### Computed mean nearest-neighbour distance, effective hole mass and formation energy of crystals of space group Pmmn

For 11 crystals of space group Pmmn, I calculated the mean nearest-neighbour distance, effective hole mass and formation energy with r2SCAN in VASP, and the results are in the table below.

```
crystal,mean nearest-neighbour distance (Å),hole mass (mₑ),formation energy (eV/atom)
Cs3AgGe4,2.9621,0.399,-0.2744
AlInSe2,2.6132,0.169,-0.6583
Li6BiSb,2.8346,0.281,-0.6986
CsAg2IBrCl,2.8327,1.069,-1.0559
MgSnO2,2.1385,0.757,-1.8587
SiGe2SnO8,1.8462,1.356,-2.0605
MgCdO2,2.1432,1.287,-2.0768
MgZnO2,2.1053,1.345,-2.3006
ZrGeO4,1.9382,1.660,-2.5464
Hf2GeSnO8,1.9710,1.700,-2.8189
Ta2O5,1.9160,2.150,-3.1008
```

There is a tendency for a larger mean nearest-neighbour distance to come with a smaller effective hole mass. Cs3AgGe4 doesn't follow this. Its mean nearest-neighbour distance is larger than that of AlInSe2 (2.9621 Å against 2.6132 Å), yet its effective hole mass, 0.399 mₑ, is larger than the 0.169 mₑ of AlInSe2. Cs3AgGe4 has the largest mean nearest-neighbour distance in the table, at 2.9621 Å, and SiGe2SnO8 the smallest, at 1.8462 Å.